## Crystals of space group P422: longitudinal speed of sound and lattice parameter c

Below are the longitudinal speed of sound and lattice parameter c of 7 crystals of space group P422. They were calculated, not measured. The method was SevenNet-l3i5, and the program was SevenNet. The column of mean atomic mass was not calculated. It is derived from each formula.

| crystal | longitudinal speed of sound (km/s) | mean atomic mass (u) | c (Å) |
|---|---|---|---|
| Cr8BC3 | 8.3 | 39 | 4.52 |
| Cr8B3C | 8.2 | 38 | 4.38 |
| ZrMoS8 | 4.8 | 44 | 6.36 |
| TaNbS8 | 4.5 | 53 | 6.25 |
| Hf8AlGa3 | 3.9 | 139 | 5.28 |
| Hf8Al3Ga | 3.8 | 132 | 5.25 |
| ZrMoSe8 | 3.1 | 82 | 6.63 |

Where the mean atomic mass is higher, the longitudinal speed of sound is mostly lower. Hf8AlGa3 does not fit this pattern when set beside ZrMoSe8. Its mean atomic mass is higher, 139 u against 82 u. Its longitudinal speed of sound is higher, 3.9 km/s against 3.1 km/s.